The table lists the density and band gap of 19 crystals of space group C2/m that contain oxygen, calculated with PBEsol in VASP 6.6.1. The mean atomic mass in the table follows from the formula rather than from the calculations.

```
crystal    density (g/cm³)  band gap (eV)  mean atomic mass (u)
BaCa3O4               4.29            2.9                 40.20
NaCo2AgO4             6.61            0.4                 39.09
Mg2SiGeO6             4.70            3.6                 24.53
NiCuO2                6.33            0.0                 38.56
KY2AgO4               5.44            2.0                 48.60
Sr2PtTeO6             6.20            1.9                 59.39
ZrV3O8                4.95            0.0                 31.00
WSi2GeO8              6.62            0.0                 36.72
TiSi3O8               4.25            1.7                 21.68
Li2NbBiO6             5.36            1.8                 41.18
Ti2NbVO8              4.81            0.0                 30.63
Pb2SO5                7.05            3.1                 65.81
WPb2O5                8.09            2.8                 84.78
Cd4SiSnO8             6.62            0.3                 51.74
Hf3SiO8               8.61            2.7                 57.63
Sr2HfSnO6             7.07            4.1                 56.84
NaFeS2O8              3.01            0.6                 22.58
YAl2Cu3O6             5.19            2.0                 35.79
Li4ZnGeO4             3.76            0.0                 22.98
```

Of all entries, Hf3SiO8 has the highest density, at 8.61 g/cm³, and NaFeS2O8 the lowest density, at 3.01 g/cm³. In most cases, a crystal with a higher density also shows a higher mean atomic mass. WSi2GeO8 runs against this tendency: its density is higher than that of KY2AgO4 (6.62 g/cm³ against 5.44 g/cm³), yet its mean atomic mass is lower (36.72 u against 48.60 u). Why is KY2AgO4 less dense than WSi2GeO8 even though its atoms are heavier? Its atoms take up more room, 14.8 Å³ per atom against 9.2 Å³, and this explains the result. The comparison of YAl2Cu3O6 with BaCa3O4 shows the same kind of departure. With 5.19 g/cm³ against 4.29 g/cm³, YAl2Cu3O6 has the higher density, but its mean atomic mass of 35.79 u is lower than that of BaCa3O4, which is 40.20 u. BaCa3O4 has heavier atoms than YAl2Cu3O6, yet it has the lower density. The reason lies in the volume per atom, which is 15.5 Å³ for BaCa3O4 and 11.5 Å³ for YAl2Cu3O6. As a rule, PBEsol underestimates band gaps relative to measurement.